### Calculated distance to the site's neighbours and change in volume per atom for zirconium-doped crystals

Below are 19 zirconium-doped crystals. For each one, the table gives distance to the site's neighbours and change in volume per atom. The values come from MACE-MPA-0 calculations in MACE.

```
crystal     crystal structure                      defect  mean distance to neighbours (Å)  change in volume (%)
W7Mo                     C2/m  Zr-doped, cell of 24 atoms                           2.7937                  1.31
TiAl3              Cu3Au type  Zr-doped, cell of 32 atoms                           2.8569                  1.40
V3Cr                    Fm-3m  Zr-doped, cell of 32 atoms                           2.6502                  1.97
HfNF             half-Heusler  Zr-doped, cell of 48 atoms                           2.2601                  0.22
TiS                   WC type  Zr-doped, cell of 36 atoms                           2.5591                  1.17
HfTi2C3                 P-3m1  Zr-doped, cell of 24 atoms                           2.3019                  0.45
HfTiCO                    R3m  Zr-doped, cell of 28 atoms                           2.2933                  1.67
LaTiO3                   Pnma  Zr-doped, cell of 40 atoms                           2.1153                  1.86
Al2O3                    C2/m  Zr-doped, cell of 30 atoms                           1.9737                  3.28
MnB2                   P6/mmm  Zr-doped, cell of 24 atoms                           2.3726                 10.71
Mg2TaN3                  C2/m  Zr-doped, cell of 36 atoms                           2.2095                  1.66
Cu2ZnSnSe4              I-42m  Zr-doped, cell of 40 atoms                           2.5823                 -0.17
Hf2Si3C5                 P3m1  Zr-doped, cell of 40 atoms                           2.1488                  0.15
Nb3Ga                   Pm-3n  Zr-doped, cell of 32 atoms                           3.0627                  0.92
TaNb3C3                   R3m  Zr-doped, cell of 28 atoms                           2.2508                  1.05
Ta3Sn                   Pm-3n  Zr-doped, cell of 32 atoms                           3.1052                  0.72
HfTiPb2O6                Amm2  Zr-doped, cell of 40 atoms                           2.1226                  0.69
ScAlInN3                 P3m1  Zr-doped, cell of 24 atoms                           2.2800                 -0.78
LaNbO4                 I4_1/a  Zr-doped, cell of 24 atoms                           2.2766                 -7.61
```

The change in volume per atom ranges from -7.61 % for Zr-doped LaNbO4 to 10.71 % for Zr-doped MnB2. In this table, distance to the site's neighbours and change in volume per atom show no clear relation. Zr-doped TaNb3C3 and Zr-doped LaNbO4 have nearly the same distance to the site's neighbours: 2.2508 Å and 2.2766 Å. Their change in volume per atom differs clearly: 1.05 % against -7.61 %.